Below are minimum direct gaps of 13 crystals that contain silicon. None of the values is measured. They were computed in PySCF 2.15.1 with HSE06. The structures were relaxed beforehand with r2SCAN. Mean atomic mass comes from the chemical formula, not from the calculations.

| crystal | minimum direct gap (eV) | mean atomic mass (u) |
|---|---|---|
| SiC (wurtzite) | 5.2 | 20 |
| SiGeO4 (Cmmm) | 4.9 | 27 |
| ZrSiO4 (Cmmm) | 2.8 | 31 |
| LiGaSi (half-Heusler) | 1.8 | 35 |
| SnSiO4 (Cmmm) | 3.8 | 35 |
| Si5Ge (P3m1) | 2.1 | 36 |
| LiInSi (half-Heusler) | 1.1 | 50 |
| SiGe (zinc blende) | 2.7 | 50 |
| Si3Sn (P-4m2) | 1.1 | 51 |
| Si5GeSn2 (Cmm2) | 0.7 | 56 |
| Si2Sn (I-4m2) | 0.9 | 58 |
| SiGe5 (P3m1) | 1.0 | 65 |
| SiSn (P-6m2) | 0.7 | 73 |

The trend is negative. A larger minimum direct gap usually comes with a lower mean atomic mass. SiGe and LiGaSi form an exception. SiGe has a larger minimum direct gap (2.7 eV against 1.8 eV). Its mean atomic mass is higher all the same (50 u against 35 u). Mean minimum direct gap: 3.8 eV for the 3 crystals that contain oxygen, 1.7 eV for all others.